## Data set on crystals of space group P3m1 that contain selenium, with net spin moments per atom

This entry records net spin moments per atom of 14 crystals of space group P3m1 that contain selenium. The values were calculated with r2SCAN+rVV10, using VASP. These calculations used structures relaxed previously with PBE+D3(BJ). The mean atomic mass was derived from the formula alone.

```
crystal     net moment per atom (μB)  mean atomic mass (u)
V2W2TeSe7                      0.162                 95.83
VW3SeS7                        0.076                 75.49
VMoSeS3                        0.154                 53.67
V2TeSe3                        0.389                 77.73
ReMo3Se4S4                     0.068                 76.52
TaReSeS3                       0.078                 90.39
V2Pt2Se7S                      0.217                 89.74
V2Te2SeS                       0.319                 78.02
ReWSe3S                        0.154                106.50
ReW2MoSe8                      0.079                106.80
Re2TeSe2S                      0.171                115.00
V3WTeSe7                       0.241                 84.76
VMoSe3S                        0.163                 69.31
V2Mo2SeS7                      0.157                 49.76
```

The net spin moment per atom and the mean atomic mass did not follow each other in any clear way here. The net spin moment per atom ranged from 0.068 μB for ReMo3Se4S4 to 0.389 μB for V2TeSe3.

The 5 crystals that contain tellurium had a mean net spin moment per atom of 0.256 μB, the others one of 0.127 μB. Although V2W2TeSe7 and VMoSe3S were close in net spin moment per atom (0.162 μB, 0.163 μB), their mean atomic mass was not: 95.83 u for V2W2TeSe7, 69.31 u for VMoSe3S.